**Mean nearest-neighbour distance, bulk modulus and shear modulus for crystals of three elements: calculated values**

Below, the mean nearest-neighbour distance, bulk modulus and shear modulus are listed for 18 crystals of three elements. These values were obtained from calculations with PBE in SIESTA. The mean atomic mass is listed for reference. It follows from the formula and is not a result of the calculations.

```
crystal,structure,mean nearest-neighbour distance (Å),mean atomic mass (u),bulk modulus (GPa),shear modulus (GPa)
Mg3ZnO4,C2/m,2.14,25.3,150,107
HfSiS,P4/nmm,2.61,79.5,139,93
Mg3Cu2O5,I4/mmm,2.12,28.0,153,89
ZrCrMo2,P2/m,2.69,83.8,194,62
NbCoPb,half-Heusler,2.63,119.7,146,61
LiAl2Rh,Heusler,2.62,41.0,118,59
Sc3InB,Pm-3m,2.54,52.1,79,57
NiIr2Si6,Immm,2.40,68.0,172,46
Mg3ScAg4,Im-3m,2.92,68.7,69,28
Li2LaAl,Heusler,3.04,44.9,40,26
TiSiO4,F-43m,1.67,23.3,111,25
HgZnTe2,R3m,2.75,130.3,40,16
Mg4TeSe3,P-43m,2.65,57.7,42,15
NaPF6,Fm-3m,1.73,21.0,31,14
AlAgS2,I-42d,2.36,49.7,64,13
NaSbF6,Fm-3m,1.99,32.3,25,8
Rb2MnF6,Fm-3m,2.11,37.8,18,8
NaAsF6,Fm-3m,1.85,26.5,24,8
```

A tendency can be seen for the shear modulus to be higher where the bulk modulus is higher. This does not hold for NiIr2Si6 and HfSiS. The bulk modulus of NiIr2Si6 is higher (172 GPa against 139 GPa), but its shear modulus is lower, at 46 GPa against 93 GPa. ZrCrMo2 and Mg3ZnO4 also depart from the tendency. Of the two, the higher bulk modulus belongs to ZrCrMo2 (194 GPa versus 150 GPa), whereas the shear modulus of ZrCrMo2, 62 GPa, is lower than the 107 GPa of Mg3ZnO4. When one element is exchanged for heavier members of the same group, as in NaPF6 31 GPa, NaAsF6 24 GPa, NaSbF6 25 GPa, the bulk modulus does not rise or fall throughout.